**Table of films with (0001) faces with their surface energy, mean nearest-neighbour distance and density of states near the Fermi level**

I calculated the surface energy, mean nearest-neighbour distance and density of states near the Fermi level for 10 films with (0001) faces with PBEsol, using GPAW, and put the results in the table below.

```
crystal	crystal structure	film	surface energy (J/m²)	mean nearest-neighbour distance (Å)	DOS within 0.2 eV of the Fermi level (states/eV per atom)
Sb(0001)	R-3m	11.0 Å	0.284	2.912	0.1
Cd(0001)	hcp	15.9 Å	0.351	2.994	0.2
Zn(0001)	hcp	20.9 Å	0.494	2.635	0.2
Au(0001)	hcp	21.9 Å	0.961	2.877	0.3
Y(0001)	hcp	8.4 Å	1.093	3.434	2.2
Cu(0001)	hcp	12.3 Å	1.597	2.523	0.3
CoNi2(0001)	CdI2 type	18.0 Å	2.219	2.437	1.2
NbSi2(0001)	P6_422	11.0 Å	2.534	2.574	0.8
Ru(0001)	hcp	8.5 Å	3.037	2.568	1.2
NbMo3(0001)	R-3m	3.7 Å	3.141	2.453	1.0
```

Y(0001) has the largest mean nearest-neighbour distance in the table (3.434 Å), and CoNi2(0001) has the smallest mean nearest-neighbour distance (2.437 Å). Crystals with a higher surface energy mostly have a smaller mean nearest-neighbour distance, though not in every case. Y(0001) and Sb(0001) go against it. The surface energy of Y(0001) is higher than that of Sb(0001) (1.093 J/m² and 0.284 J/m²), but the mean nearest-neighbour distance of Y(0001) is larger: 3.434 Å compared with 2.912 Å. NbSi2(0001) also goes against the trend when compared with Cu(0001). Its surface energy is higher at 2.534 J/m² against 1.597 J/m², while its mean nearest-neighbour distance is larger at 2.574 Å against 2.523 Å.